## Calculated Poisson's ratio and transverse speed of sound for crystals of space group P4mm that contain silver

For 8 crystals of space group P4mm that contain silver, Poisson's ratio and transverse speed of sound were computed with PBEsol, using the unnamed plane-wave code, and are collected below.

```
crystal     Poisson's ratio  transverse speed of sound (km/s)
NbAlCuAg               0.31                             2.861
TiCuAgRu               0.34                             2.595
ZrAlCuAg               0.35                             2.383
TiAlAg2                0.32                             2.541
NiCu2Ag                0.37                             2.167
Zr2Ti2CuAg             0.34                             2.495
Cu2AgPt                0.37                             1.947
TiAgRuW                0.33                             2.438
```

Mean Poisson's ratio: 0.33 for the 3 crystals that contain aluminium, 0.35 for all others. Crystals with a higher transverse speed of sound tend to have a lower Poisson's ratio, though not in every case. Not every pair follows the tendency. The transverse speed of sound of TiCuAgRu is higher than that of TiAgRuW (2.595 km/s versus 2.438 km/s), while its Poisson's ratio of 0.34 is higher than the 0.33 of TiAgRuW.